### Volume per atom, bulk modulus and shear modulus for a set of crystals of space group Cm that contain selenium

Below are calculated volume per atom, bulk modulus and shear modulus for 18 crystals of space group Cm that contain selenium. The calculations used PET-MAD-S 1.6 and ran in UPET 0.3.1.

```
crystal         volume per atom (Å³)  bulk modulus (GPa)  shear modulus (GPa)
Rb2K2Se3S3                      31.1                  16                    9
K4Se5S                          30.8                  17                    9
Cd6Te3SeS2                      30.6                  45                   13
Ba4Y2ScInSe10                   29.9                  35                   21
Cd6TeSe5                        29.9                  45                   14
Zn3Hg3Te4Se2                    29.9                  45                   17
Zn2Cd4Te3Se3                    29.7                  45                   17
Cd3TeSeS                        29.6                  47                   14
Ge2Sn2Te3Se                     29.5                  26                   18
Cd6TeSe4S                       29.2                  47                   13
ZnCd5TeSe5                      28.7                  47                   17
MgCd2HgSe4                      28.4                  47                   16
Cd2HgSeS2                       26.8                  54                   14
MgZn3Cd2Hg2Se8                  26.3                  52                   20
MgZn3Hg2Se6                     25.4                  53                   21
Al4Cd2Se5S3                     21.5                  78                   31
Ge4TeSe2S5                      21.5                  52                   24
Ir3Te2Se4                       21.1                  95                   50
```

The volume per atom and the bulk modulus tend to move in opposite directions. Where the volume per atom is larger, the bulk modulus is usually lower. Not every crystal fits. Cd6Te3SeS2 has a larger volume per atom than Ge2Sn2Te3Se, 30.6 Å³ against 29.5 Å³. Yet its bulk modulus is higher, 45 GPa against 26 GPa. The volume per atom ranges from 21.1 Å³ for Ir3Te2Se4 up to 31.1 Å³ for Rb2K2Se3S3.